Crystals that contain indium: minimum direct gap and formation energy

Calculations with r2SCAN in GPAW 26.7.0 provide the minimum direct gap and formation energy of the 11 crystals that contain indium gathered in the table below. The mean atomic mass in the table is not a result of the calculations but follows directly from the chemical formula.

| crystal | mean atomic mass (u) | minimum direct gap (eV) | formation energy (eV/atom) |
|---|---|---|---|
| Sc2AlInO6 (R3) | 33 | 4.648 | -3.1460 |
| ScAl2InO6 (Cm) | 31 | 3.433 | -2.9218 |
| AlInO3 (R3m) | 38 | 3.147 | -2.5176 |
| LuScIn2O6 (I-42m) | 55 | 2.250 | -2.3245 |
| Y3Sc2In3N8 (Cm) | 51 | 1.643 | -1.2289 |
| Al7InN8 (Cmmm) | 26 | 4.402 | -1.1350 |
| ScIn3N4 (Pm) | 56 | 1.020 | -0.5378 |
| ZnGaInTe4 (I-4) | 109 | 1.413 | -0.4903 |
| AlIn3As4 (Pm) | 84 | 0.608 | -0.4399 |
| YIn4N5 (I4/m) | 62 | 1.227 | -0.3398 |
| In2BN3 (P3m1) | 47 | 0.496 | 0.1293 |

The minimum direct gap and the formation energy tend to run in opposite directions: where the minimum direct gap is larger, the formation energy is mostly lower. Compare Al7InN8 and AlInO3. Although the minimum direct gap of Al7InN8 is larger (4.402 eV against 3.147 eV), its formation energy (-1.1350 eV/atom) is higher than the -2.5176 eV/atom of AlInO3.